Using FLEUR, the density of states near the Fermi level and Fermi velocity of the 8 crystals that contain tin collected in this table were computed with LDA. Structural relaxation had been carried out separately with r2SCAN, prior to the calculations reported here. Unlike the other columns, the mean atomic mass comes from the formula alone, not from the calculations.

| crystal | DOS within 0.2 eV of the Fermi level (states/eV per atom) | mean Fermi velocity (×10⁵ m/s) | mean atomic mass (u) |
|---|---|---|---|
| LiScAuSn (F-43m) | 0.57 | 3.9 | 91.89 |
| NiAuPdSn (P3m1) | 0.49 | 4.7 | 120.20 |
| AgPd2Sn (P-6m2) | 0.37 | 6.6 | 109.86 |
| CuAgPdSn (Pmmm) | 0.38 | 8.6 | 99.14 |
| AuPd2Sn (Heusler) | 0.42 | 8.8 | 132.13 |
| PtSn (NiAs type) | 0.38 | 9.3 | 156.90 |
| Ag2AuSn (P3m1) | 0.31 | 10.0 | 132.85 |
| Cu3Sn (Fm-3m) | 0.21 | 12.4 | 77.34 |

There is a general tendency for the density of states near the Fermi level to be lower where the Fermi velocity is higher. An exception is AuPd2Sn: its Fermi velocity (8.8 ×10⁵ m/s) is higher than that of AgPd2Sn (6.6 ×10⁵ m/s), yet its density of states near the Fermi level, 0.42 states/eV per atom, is higher than that of AgPd2Sn (0.37 states/eV per atom). With 0.57 states/eV per atom, LiScAuSn shows the highest density of states near the Fermi level in the table, while the lowest density of states near the Fermi level, 0.21 states/eV per atom, belongs to Cu3Sn.